Defect formation energy and outward shift of the neighbours of selected point defects in crystals that contain ruthenium

The table below lists defect formation energy and outward shift of the neighbours for 12 point defects in crystals that contain ruthenium, calculated with MACE-MPA-0 in MACE.

```
crystal      crystal structure                                                defect  defect formation energy (eV)  mean outward shift of neighbours (Å)
IrRuO4                 P-42_1m                   Ru-on-Ir antisite, cell of 24 atoms                         −0.75                                −0.005
TiRuTe            half-Heusler                   Ru-on-Te antisite, cell of 24 atoms                          2.83                                −0.049
AlRu                 CsCl type                   Al-on-Ru antisite, cell of 32 atoms                         −1.16                                 0.121
Al6CoNi2Ru3              P-3m1            Ru vacancy (site 2 of 2), cell of 35 atoms                          1.17                                −0.051
ZrRuP                    P-62m                          Zr vacancy, cell of 26 atoms                          3.01                                −0.023
IrRu5                      R32  Ru vacancy (next to 3 Ir and 9 Ru), cell of 23 atoms                          2.67                                −0.014
LaRu3C2                 P6/mmm                   Ru-on-La antisite, cell of 36 atoms                          2.42                                −0.035
RuMo3Si8                  Cmmm            Mo vacancy (site 1 of 2), cell of 23 atoms                          1.85                                −0.121
MgRuSn4                 I4/mcm                   Ru-on-Mg antisite, cell of 24 atoms                          0.61                                −0.073
NiRuGe4                   R-3m                          Ni vacancy, cell of 23 atoms                          1.19                                −0.041
RbLaRu2O6               P4/mmm             O vacancy (site 1 of 3), cell of 29 atoms                          2.67                                 0.010
TaRu3               Cu3Au type                          Ta vacancy, cell of 31 atoms                          4.36                                −0.079
```

There is no discernible trend of outward shift of the neighbours with defect formation energy among these entries. The defect formation energy of the Ta vacancy in TaRu3 is the highest in the set (4.36 eV), and that of the Al-on-Ru antisite in AlRu is the lowest (−1.16 eV). Defect energies are for neutral defects, with atoms exchanged with the pure elements.